## Computed outward shift of the neighbours, maximum shift of a host atom and defect formation energy, point defects in crystals that contain zinc

Calculated outward shift of the neighbours, maximum shift of a host atom and defect formation energy for 17 point defects in crystals that contain zinc are tabulated here. Method: SevenNet-l3i5, program: SevenNet.

\begin{tabular}{lrrrrr}
\hline
crystal & crystal structure & defect & mean outward shift of neighbours (Å) & max. shift of a host atom (Å) & defect formation energy (eV) \\
\hline
Zn5CdO6 & R3 & O vacancy (site 1 of 4), cell of 23 atoms & -0.153 & 0.25 & 4.243 \\
MgZnF4 & Cmmm & F vacancy (next to 1 Mg and 2 Zn), −2\% biaxial strain in the (001) plane, cell of 23 atoms & -0.081 & 0.16 & 5.657 \\
ZnCd2HgTe4 & I-4 & Hg-on-Cd antisite (site 1 of 2), cell of 40 atoms & 0.015 & 0.02 & 0.602 \\
MgZn3HgS5 & R3m & S vacancy (next to 4 Zn), cell of 29 atoms & -0.167 & 0.92 & 3.732 \\
ZnRu2Ge & P4/mmm & Zn-on-Ge antisite, cell of 32 atoms & 0.048 & 0.08 & 0.538 \\
MgZnSi2O6 & R3 & O vacancy (next to 1 Mg and 2 Si), cell of 39 atoms & -0.100 & 0.24 & 6.846 \\
MgZnAl4O8 & F-43m & O vacancy (next to 3 Al and 1 Zn), cell of 27 atoms & -0.153 & 0.62 & 6.239 \\
ZnSiP2 & I-42d & Si-on-Zn antisite, cell of 32 atoms & -0.040 & 0.09 & 1.306 \\
Ca2ZnN2 & I4/mmm & N vacancy, cell of 24 atoms & 0.064 & 0.25 & 1.101 \\
ZnBe4Cu & F-43m & Cu vacancy, cell of 47 atoms & 0.008 & 0.09 & 0.700 \\
MgZnO2 & P3m1 & O vacancy (next to 4 Mg), cell of 31 atoms & -0.002 & 0.02 & 6.466 \\
Mg2ZnCdO4 & P3m1 & Zn vacancy, cell of 31 atoms & 0.199 & 0.28 & 5.364 \\
Mg2ZnCu3 & R-3m & Cu vacancy, cell of 23 atoms & -0.041 & 0.09 & 0.949 \\
RbZn4As3 & P4/mmm & As-on-Zn antisite, cell of 32 atoms & 0.056 & 0.36 & 1.053 \\
ZnSiN2 & R3m & Zn-on-Si antisite, cell of 28 atoms & 0.252 & 0.25 & 2.232 \\
Zn2Cd3SeS4 & R3m & S vacancy (site 3 of 4), cell of 29 atoms & 0.149 & 0.79 & 3.234 \\
ZnN6 & C2 & N vacancy (site 8 of 8), cell of 41 atoms & -0.485 & 1.17 & -0.943 \\
\hline
\end{tabular}

The outward shift of the neighbours and the maximum shift of a host atom show no clear relation in this table.

All defects are taken as neutral. Energies refer to exchange of atoms with the pure elements.